# Table: surface energy and band gap of films with (11-20) faces

This table covers 17 films with (11-20) faces. It shows surface energy and band gap. These were computed with r2SCAN, using GPAW.

| crystal | crystal structure | film | surface energy (J/m²) | band gap (eV) |
|---|---|---|---|---|
| KBrO3(11-20) | R3m | 11.9 Å | 0.2 | 4.45 |
| MgSe(11-20) | wurtzite | 8.4 Å | 0.5 | 3.54 |
| KBiS2(11-20) | R-3m | 8.3 Å | 0.3 | 2.37 |
| CaZn2P2(11-20) | P-3m1 | 4.0 Å | 0.8 | 1.99 |
| ZnCdTeSe(11-20) | R3m | 6.4 Å | 0.4 | 1.95 |
| AlInAs2(11-20) | P3m1 | 10.4 Å | 0.6 | 1.54 |
| AlAs(11-20) | wurtzite | 6.0 Å | 0.8 | 1.39 |
| ZnHgSe2(11-20) | R3m | 10.4 Å | 0.2 | 1.24 |
| In2SbAs(11-20) | P3m1 | 8.9 Å | 0.4 | 1.24 |
| AlGaSbAs(11-20) | R3m | 8.3 Å | 0.6 | 1.15 |
| TaSi2C3(11-20) | P3m1 | 4.2 Å | 1.2 | 0.00 |
| MgZr(11-20) | R-3m | 10.6 Å | 1.4 | 0.00 |
| Si3Ge2C(11-20) | P3m1 | 5.5 Å | 0.9 | 0.00 |
| Zr(11-20) | hcp | 8.0 Å | 1.7 | 0.00 |
| AlCu(11-20) | WC type | 5.5 Å | 1.3 | 0.00 |
| WMoC2(11-20) | P-6m2 | 5.8 Å | 3.7 | 0.00 |
| HfSe(11-20) | WC type | 5.2 Å | 1.4 | 0.00 |

Compare surface energy and band gap. In most cases, the crystal with the higher surface energy has the smaller band gap. MgSe(11-20) and ZnHgSe2(11-20) are one exception. The surface energy of MgSe(11-20) is higher (0.5 J/m² against 0.2 J/m²). But its band gap is larger (3.54 eV against 1.24 eV). 3 crystals here contain carbon. Their mean surface energy is 1.9 J/m². For the others, it is 0.8 J/m².